I calculated the lattice parameter b, mean nearest-neighbour distance and lattice parameter c of 13 crystals of space group F222 that contain germanium with PBEsol, using GPAW, and the values are collected below.

| crystal | b (Å) | mean nearest-neighbour distance (Å) | c (Å) |
|---|---|---|---|
| TiNbGe4 | 8.577 | 2.62 | 8.803 |
| TiTaGe4 | 8.575 | 2.62 | 8.797 |
| TiTaSi2Ge2 | 8.431 | 2.57 | 8.669 |
| TiSiGe | 8.365 | 2.57 | 8.629 |
| TiNbSi2Ge2 | 8.428 | 2.57 | 8.679 |
| ScNbGe4 | 8.722 | 2.67 | 8.956 |
| ZrVGe4 | 8.613 | 2.64 | 8.874 |
| VSiGe | 8.163 | 2.51 | 8.509 |
| TiVGe4 | 8.422 | 2.58 | 8.652 |
| TiVSi2Ge2 | 8.239 | 2.54 | 8.556 |
| ScVGe4 | 8.585 | 2.64 | 8.827 |
| ZrSiGe | 8.724 | 2.68 | 9.041 |
| HfSiGe | 8.668 | 2.67 | 8.991 |

Of all entries, ZrSiGe shows the largest lattice parameter c, at 9.041 Å, while the smallest lattice parameter c belongs to VSiGe, at 8.509 Å. Most crystals with a larger lattice parameter b also have a larger lattice parameter c. One exception is TiTaSi2Ge2: its lattice parameter b is larger than that of TiNbSi2Ge2 (8.431 Å against 8.428 Å), yet its lattice parameter c is smaller (8.669 Å against 8.679 Å). The calculations say nothing about whether each of these crystals can actually be made. Some are known only on paper.